Listed below are the formation energy, density of states near the Fermi level and mean nearest-neighbour distance of 13 crystals that contain chlorine. All values are calculated, with PBE as the method and VASP as the program.

```
crystal,structure,formation energy (eV/atom),DOS within 0.2 eV of the Fermi level (states/eV per atom),mean nearest-neighbour distance (Å)
Cd2BiCl,R-3m,-0.240,0.33,3.06
Hg2BiCl,R3m,-0.143,0.20,2.89
Cs2RhI3Cl3,R3m,-1.069,1.00,2.80
CsKAgAuCl6,F-43m,-1.041,0.25,2.78
Ag3AuCl4,I4/mmm,-0.283,0.08,2.73
Ag2Hg3BrCl4,R3m,-0.308,0.63,2.69
Hg2AsCl,R3m,-0.173,0.16,2.67
Sc2PBr2Cl,Pmmm,-1.396,0.34,2.62
KMoAsCl2,P-6m2,-0.801,0.19,2.60
Na2Ta2P3Cl3,Amm2,-0.528,0.39,2.60
MgCuPCl,I-4m2,-0.477,0.46,2.49
Na4PNCl2,P3m1,-0.924,0.17,2.49
Cu3AsP2Cl2,Fmm2,-0.096,0.44,2.31
```

The density of states near the Fermi level ranges from 0.08 states/eV per atom for Ag3AuCl4 to 1.00 states/eV per atom for Cs2RhI3Cl3. A comparison of formation energy and density of states near the Fermi level across the table reveals no clear trend.